For 15 crystals that contain silicon we now have effective electron mass, reflectance at 589 nm, median optical transition energy and onset of strong absorption, calculated at the PBEsol level in VASP. They are all in the table.

```
crystal          structure  electron mass (mₑ)  reflectance at 589 nm (%)  median optical transition energy (eV)  onset of absorption above 10 per μm (eV)
CdCu2SiSe4           I-42m                 0.1                         32                                    3.7                                      1.70
MgSiAs2              I-42d                 0.3                         41                                    3.9                                      2.15
ZnBeSi2As4           I-42m                 0.2                         37                                    3.9                                      1.91
CdSiP2               P-4m2                 0.2                         35                                    4.0                                      2.15
ZnCu2SiSe4           I-42m                 0.1                         31                                    4.0                                      1.68
MgSiP2               I-42d                 0.3                         33                                    4.4                                      2.64
CaAg2SiS4             I222                 0.3                         28                                    5.1                                      2.33
Ca2AgAu3Si2S8           P2                 0.3                         27                                    5.1                                      2.56
Si2PN3                P2_1                 0.5                         28                                    5.9                                      2.63
SiC2N4               Pn-3m                 1.2                          8                                    5.9                                      4.33
SiC            zinc blende                 0.3                         23                                    7.1                                      4.56
Si3Sn3N8                Pm                 0.3                         19                                    7.3                                      3.09
ZnSiN2              Pna2_1                 0.3                         16                                    8.5                                      4.79
Si5SnN8                 Pm                 0.5                         15                                    8.8                                      4.26
MgSiO3                 R-3                 0.4                          8                                   12.8                                      6.90
```

The onset of strong absorption of MgSiO3 is highest in the table at 6.90 eV, while that of ZnCu2SiSe4 is lowest at 1.68 eV. There is a general tendency for a higher onset of strong absorption to come with a higher median optical transition energy. Compare MgSiAs2 with ZnCu2SiSe4: onset of strong absorption is 2.15 eV and 1.68 eV, median optical transition energy is 3.9 eV and 4.0 eV. So MgSiAs2 has the higher onset of strong absorption but the lower median optical transition energy.